Calculated ionisation energy and surface energy of 13 films with (010) faces. Method PBE, program VASP 6.6.1.

```
crystal,crystal structure,film,ionisation energy (eV),surface energy (J/m²)
Ba6SiGeI4(010),Fdd2,7.1 Å,2.6,0.24
LaInCu2O4(010),C2/m,5.5 Å,3.9,0.65
YScIn2N4(010),C2/m,6.7 Å,4.1,1.75
AlIn2Cu3O6(010),C2/m,9.6 Å,4.2,0.94
GeSnN2(010),Ima2,11.7 Å,4.4,0.97
AlGa3Bi2As2(010),Cm,6.5 Å,4.6,0.41
GeSnS2(010),Cm,7.9 Å,4.8,0.10
Bi4AsTe4I(010),C2/m,6.5 Å,4.8,0.30
AlIn4As5(010),Cm,6.5 Å,5.0,0.52
SnS(010),Pnma,8.0 Å,5.0,0.33
AlGa2As3(010),Imm2,18.3 Å,5.1,0.55
Cd2SnO4(010),Pbam,15.2 Å,5.9,0.80
ZrHfO4(010),Pc,15.9 Å,7.2,1.20
```

YScIn2N4(010) has the highest surface energy (1.75 J/m²), and GeSnS2(010) has the lowest surface energy (0.10 J/m²). Ionisation energy shows no clear dependence on surface energy among these crystals. Mean surface energy: 0.96 J/m² for the 4 crystals that contain indium, 0.54 J/m² for the rest.